A table of crystals of space group Cm with their volume per atom, density and formation energy

Let us work through a set of 8 crystals of space group Cm. Their volume per atom, density and formation energy were calculated with VASP 6.6.1 at the PBEsol level and are listed below. The mean atomic mass needs no calculation of the electronic structure. The formula is enough to give it.

```
crystal       mean atomic mass (u)  volume per atom (Å³)  density (g/cm³)  formation energy (eV/atom)
SiGe5C4                       43.9                 13.17             5.54                        0.37
AlGa3SbPN2                    52.1                 17.25             5.02                       −0.19
K3TaNb2O9                     41.9                 12.78             5.44                       −2.68
Sb2As2Te5Se                  111.0                 28.49             6.47                       −0.07
Al3Ga2BN6                     26.3                  9.94             4.39                       −1.05
NaLaZn2Ag2                    84.7                 21.32             6.60                       −0.14
Al3Ga2InAsP5                  47.1                 21.50             3.64                       −0.41
Al4Ga4AsN7                    35.0                 12.10             4.80                       −0.80
```

If we sort by formation energy, SiGe5C4 comes out on top with 0.37 eV/atom and K3TaNb2O9 ends up last with −2.68 eV/atom. Now compare mean atomic mass with formation energy. On the whole, the crystals with a higher mean atomic mass are also the ones whose formation energy is higher. Compare AlGa3SbPN2 and SiGe5C4. AlGa3SbPN2 has the higher mean atomic mass, 52.1 u against 43.9 u. But its formation energy, −0.19 eV/atom, is lower than the 0.37 eV/atom of SiGe5C4. As always with such calculations, they do not show whether all of these crystals can be made, and some have only been studied on paper.